## Calculated distance to the site's neighbours, substitution energy and maximum atomic spin moment of point defects in crystals that contain silicon

The table below lists the distance to the site's neighbours, substitution energy and maximum atomic spin moment of 7 point defects in crystals that contain silicon. All values were calculated with PBE in the unnamed code.

```
crystal	crystal structure	defect	mean distance to neighbours (Å)	substitution energy (eV)	max. spin moment of an atom (μB)
V2CoNiSi2	P-4m2	Ta-doped, cell of 24 atoms	2.627	0.0	0.53
Ni4Si3Ge	Pm	Co-doped, cell of 32 atoms	2.513	1.8	1.70
SiS2	–	In-doped, sheet, cell of 24 atoms	2.497	1.9	0.16
CoNiSi3Ge	R3m	Mn-doped, cell of 24 atoms	2.363	0.9	0.99
V2Si3C5	P3m1	Sb-doped, cell of 40 atoms	2.090	3.1	0.13
Si2N2O	Cmc2_1	C-doped, cell of 40 atoms	1.817	3.5	0.39
Si5GeN8	I-4	B-doped, cell of 56 atoms	1.645	2.9	0.06
```

Crystals with a larger distance to the site's neighbours mostly have a larger maximum atomic spin moment as well, though this is a tendency and not a strict rule. The trend does not hold for Ta-doped V2CoNiSi2 and Co-doped Ni4Si3Ge. The distance to the site's neighbours is 2.627 Å for Ta-doped V2CoNiSi2 and 2.513 Å for Co-doped Ni4Si3Ge, while the maximum atomic spin moment is 0.53 μB and 1.70 μB respectively, so the maximum atomic spin moment of Ta-doped V2CoNiSi2 is smaller.

The defect energies given here are for neutral defects, with atoms exchanged with the pure elements.